### Energy above the bulk and minimum direct gap of sheets that contain selenium

For 7 sheets that contain selenium, the table gives energy above the bulk and minimum direct gap. The values come from PBE+D3(BJ) calculations that I run in VASP 6.6.1.

| crystal | form | energy above the bulk (J/m²) | minimum direct gap (eV) |
|---|---|---|---|
| WMoSe3S | single layer | 0.560 | 1.532 |
| W4Se3S5 | single layer | 0.575 | 1.804 |
| Re3Se4Cl | single layer | 0.436 | 1.315 |
| Mo2SeS3 | 4 layers | 0.580 | 0.602 |
| W3SeS5 | 2 layers | 0.584 | 1.697 |
| Pt3SeS5 | 2 layers | 0.618 | 0.745 |
| WSe2 | 5 layers | 0.603 | 1.578 |

The energy above the bulk tells you little about the minimum direct gap here. The two show no clear link in this table. The energy above the bulk hardly separates W4Se3S5 (0.575 J/m²) from Mo2SeS3 (0.580 J/m²), while the minimum direct gap does: 1.804 eV for W4Se3S5, 0.602 eV for Mo2SeS3.